Calculated volumes per atom in crystals of space group Cm

Calculated volumes per atom are given here for 15 crystals of space group Cm. The method is PBE+D3(BJ), and the program is VASP 6.6.1. No calculation enters the mean atomic mass. It is fixed by the composition.

```
crystal       volume per atom (Å³)  mean atomic mass (u)
InBiSb4Te9                  31.589                 130.6
Bi3SbTe3Se3                 30.501                 136.8
In3Sb3Te8Se                 30.303                 120.6
BiSb3Te4S2                  29.124                 114.9
Sb2As2Te3Se3                26.836                 101.3
HfTeSe                      26.680                 128.4
Sb4TeSe4O                   26.386                  94.7
ScCuBr2Cl2                  24.568                  56.5
Sn3Se4S2                    24.564                  81.8
Hf2Sn2Se3S5                 23.420                  82.6
TiSnSe3S                    22.953                  72.6
As2P5Cl3                    22.067                  41.1
NbVAs2Br2                   20.725                  75.6
W2Sn2SeS7                   20.693                  75.7
ReMo3TeS7                   17.947                  68.8
```

Of the crystals in the table, InBiSb4Te9 has the largest volume per atom, at 31.589 Å³. The smallest volume per atom belongs to ReMo3TeS7, at 17.947 Å³. The table shows a tendency. As the mean atomic mass grows, the volume per atom mostly grows as well. One exception is W2Sn2SeS7. Its mean atomic mass of 75.7 u exceeds the 56.5 u of ScCuBr2Cl2. Its volume per atom, 20.693 Å³, is nevertheless smaller than the 24.568 Å³ of ScCuBr2Cl2. The 6 crystals that contain antimony have a mean volume per atom of 29.123 Å³. For the others the mean is 22.624 Å³.